**Calculated longitudinal speed of sound, transverse speed of sound and minimum optical phonon frequency for crystals that contain germanium**

The table below lists the longitudinal speed of sound, transverse speed of sound and minimum optical phonon frequency of 10 crystals that contain germanium, calculated with PET-OMat-S in UPET.

```
crystal        structure  longitudinal speed of sound (km/s)  transverse speed of sound (km/s)  min. optical phonon at Γ (cm⁻¹)
Pt4GeTe5            R-3m                                 3.5                              1.71                               41
Ti4Si3Ge            P2/m                                 6.4                              3.35                               81
NiPdIr2Ge4            Pm                                 4.5                              2.30                               77
Hf4Pt7Ge6          Im-3m                                 3.5                              1.01                              -73
PtGeO2              R-3m                                 4.5                              2.09                               90
CoNi2PtSi2Ge2         Pm                                 5.3                              2.71                              105
Zn3Ni3Ge2             Pm                                 4.4                              1.97                               86
Ti2Pt2SiGe         P-4m2                                 5.1                              2.62                              106
VGeSnC              P3m1                                 3.9                              1.60                               49
Ni2Ru2SiGe          P3m1                                 5.6                              2.49                              137
```

A mean longitudinal speed of sound of 5.6 km/s is found for the 4 crystals that contain silicon, compared with 4.0 km/s for all other entries. There is a broad tendency for the longitudinal speed of sound to follow the transverse speed of sound, so that a higher transverse speed of sound mostly comes with a higher longitudinal speed of sound. Not every pair follows it, however. For Pt4GeTe5 the transverse speed of sound is 1.71 km/s and for VGeSnC it is 1.60 km/s, so Pt4GeTe5 has the higher transverse speed of sound, but its longitudinal speed of sound of 3.5 km/s is lower than the 3.9 km/s found for VGeSnC.

Negative values in the phonon table stand for imaginary frequencies, which show that the structure is not stable in this form.